**Table of calculated transverse speed of sound and elastic constant C44 for crystals of space group Fm-3m**

Listed below are the transverse speed of sound and elastic constant C44 of 12 crystals of space group Fm-3m, as calculated with PET-OMAD-S using UPET.

| crystal | transverse speed of sound (km/s) | C44 (GPa) |
|---|---|---|
| CuW2O6 | 3.4 | 44.1 |
| NaTl2RhF6 | 1.6 | 13.1 |
| Ba2YTaO6 | 3.3 | 62.8 |
| K2InAgCl6 | 1.7 | 6.7 |
| LiPt7 | 2.1 | 108.7 |
| Cs2AgSbCl6 | 1.6 | 8.7 |
| Ba2ZnWO6 | 2.7 | 79.4 |
| Rb2NbVO6 | 4.5 | 115.9 |
| K2TaNbO6 | 4.4 | 89.6 |
| Sr2FeH6 | 2.8 | 27.7 |
| Li3Sb | 2.6 | 44.1 |
| Ba2YNbO6 | 3.5 | 62.0 |

Where the transverse speed of sound is higher, the elastic constant C44 is mostly higher too. One deviation from the trend is found when CuW2O6 is compared with LiPt7: with a higher transverse speed of sound (3.4 km/s against 2.1 km/s), CuW2O6 nevertheless has an elastic constant C44 that is lower (44.1 GPa against 108.7 GPa).